# Results for point defects in crystals that contain silicon: change in volume per atom and distance to the site's neighbours

Below are 13 point defects in crystals that contain silicon. For each, the change in volume per atom and distance to the site's neighbours were calculated with MACE-MPA-0, using MACE.

```
crystal    crystal structure                      defect  change in volume (%)  mean distance to neighbours (Å)
Si5Ge2                  R-3m                      25% Ga                 0.621                             2.43
SiGeSn2O8               Cmmm  Bi-doped, cell of 24 atoms                 3.535                             2.18
SiC              zinc blende  In-doped, cell of 54 atoms                 1.784                             2.12
Si3N4                  I-43d                     6.25% O                 0.420                             1.84
HfSi3O8                   C2   N-doped, cell of 24 atoms                −5.164                             1.69
Pd6Si2Ge               P-62m  As-doped, cell of 27 atoms                 1.238                             2.71
V3Si                   Pm-3n                      25% As                 0.590                             2.64
SiO2                      P1   S-doped, cell of 60 atoms                 1.001                             2.12
MoSiC2                 P-4m2                      25% Cr                −1.568                             1.97
SiCO4                 C222_1                     12.5% N                −0.862                             1.35
Si3GeSnC3                 Cm                     16.7% P                 1.639                             2.18
NiSi                   P2_13                    6.25% Bi                 4.816                             2.66
CoNiSi4               P4/mmm  Pt-doped, cell of 24 atoms                 2.490                             2.48
```

On the whole, the distance to the site's neighbours is larger where the change in volume per atom is larger. This is a tendency, not a law. Not every pair follows this. In-doped SiC has a change in volume per atom of 1.784 %, and V3Si with 25% As one of 0.590 %. The distance to the site's neighbours of In-doped SiC is smaller, however, at 2.12 Å compared with 2.64 Å. Another exception appears when Bi-doped SiGeSn2O8 is compared with As-doped Pd6Si2Ge. Bi-doped SiGeSn2O8 has a larger change in volume per atom (3.535 % against 1.238 %). Its distance to the site's neighbours is still smaller (2.18 Å against 2.71 Å). The change in volume per atom reaches its maximum for NiSi with 6.25% Bi and its minimum for N-doped HfSi3O8. The two values are 4.816 % and −5.164 %.